# Values of density, formation energy and volume per atom in a set of crystals that contain platinum

For 9 crystals that contain platinum, the density, formation energy and volume per atom were calculated with r2SCAN using VASP 6.6.1, and the results are collected below. The mean atomic mass is taken from the formulas. It is not an output of the calculations.

```
crystal	structure	density (g/cm³)	mean atomic mass (u)	formation energy (eV/atom)	volume per atom (Å³)
Pt3B	Pnma	18.63	149.01	-0.176	13.3
Ta5Pt2W	P-4m2	18.04	184.84	-0.376	17.0
Ga2Pt6Ge	P-6	16.54	153.62	-0.448	15.4
LaCu2Pt3	Cmmm	13.55	141.87	-0.709	17.4
ScNi2Pt3	Cmmm	13.42	124.60	-0.547	15.4
PtS	P4_2/m	10.96	113.57	-0.511	17.2
Fe3Ni7PdPt	Pmmm	10.35	73.32	-0.120	11.8
Pt4Si3Ge5	P-43m	9.80	102.31	-0.313	17.3
LiSc2Pt	Heusler	6.78	72.98	-0.805	17.9
```

Crystals with a larger volume per atom tend to have a lower formation energy. Exceptions exist. One is Pt4Si3Ge5, whose volume per atom of 17.3 Å³ is larger than the 15.4 Å³ of ScNi2Pt3, while its formation energy of −0.313 eV/atom is higher than the −0.547 eV/atom of ScNi2Pt3. The volume per atom is largest for LiSc2Pt, at 17.9 Å³, and smallest for Fe3Ni7PdPt, at 11.8 Å³. For LaCu2Pt3 and Pt4Si3Ge5, the volume per atom is almost the same, 17.4 Å³ and 17.3 Å³, whereas the formation energy is clearly different, −0.709 eV/atom and −0.313 eV/atom.